Worked example on crystals of the CsCl type: degree of spin polarisation near the Fermi level, maximum atomic spin moment and density of states near the Fermi level

The table below listed the degree of spin polarisation near the Fermi level, maximum atomic spin moment and density of states near the Fermi level of 11 crystals of the CsCl type, all calculated with r2SCAN in VASP 6.6.1. Before these calculations, the crystal structures had been relaxed with PBEsol.

\begin{tabular}{lrrr}
\hline
crystal & degree of spin polarisation (\%) & max. spin moment of an atom (μB) & DOS within 0.2 eV of the Fermi level (states/eV per atom) \\
\hline
MnNi & 43.3 & 3.8 & 0.6 \\
NiCu & 69.2 & 0.2 & 1.4 \\
TmZn & 84.2 & 1.5 & 3.6 \\
GdCd & 4.3 & 7.0 & 0.6 \\
MnCo & 84.9 & 3.0 & 0.7 \\
RuRe & 14.5 & 0.8 & 1.3 \\
CoPd & 79.2 & 2.2 & 0.8 \\
FeNi & 78.2 & 3.0 & 1.2 \\
CoPt & 80.0 & 2.2 & 0.8 \\
GdZn & 15.1 & 7.0 & 0.6 \\
MnW & 60.3 & 2.0 & 1.0 \\
\hline
\end{tabular}

Crystals with a higher density of states near the Fermi level mostly had a smaller maximum atomic spin moment, though the tendency was not strict. One exception was FeNi. Its density of states near the Fermi level of 1.2 states/eV per atom was higher than the 0.8 states/eV per atom of CoPd, but its maximum atomic spin moment of 3.0 μB was larger than the 2.2 μB of CoPd.